The following table gives calculated values of longitudinal speed of sound, transverse speed of sound and mean nearest-neighbour distance for 7 crystals of space group P1. All values were obtained with PET-OMat-S in UPET.

| crystal | longitudinal speed of sound (km/s) | transverse speed of sound (km/s) | mean nearest-neighbour distance (Å) |
|---|---|---|---|
| Zn2HgSe3 | 3.2 | 1.7 | 2.4974 |
| Cd4TeSe2S | 3.5 | 1.7 | 2.6519 |
| Co6PtRh4Ir | 4.8 | 2.8 | 2.5511 |
| Li2CuWMoO8 | 5.0 | 2.9 | 1.8878 |
| Al5Ga2InAs2P6 | 6.1 | 3.5 | 2.4072 |
| Ta3Nb3P4N2 | 6.2 | 3.4 | 2.3954 |
| Zr3WO8 | 6.8 | 3.6 | 2.1063 |

- The transverse speed of sound and the mean nearest-neighbour distance move in opposite directions in most cases, though not in every pair of crystals.
- Al5Ga2InAs2P6 departs from this trend. Its transverse speed of sound is higher than that of Li2CuWMoO8 (3.5 km/s against 2.9 km/s), yet its mean nearest-neighbour distance is larger (2.4072 Å against 1.8878 Å).
- Of the crystals listed, Cd4TeSe2S has the largest mean nearest-neighbour distance, at 2.6519 Å, and Li2CuWMoO8 the smallest mean nearest-neighbour distance, at 1.8878 Å.

It should be borne in mind that such calculations cannot show whether every one of these crystals can be synthesised. Some are known only on paper.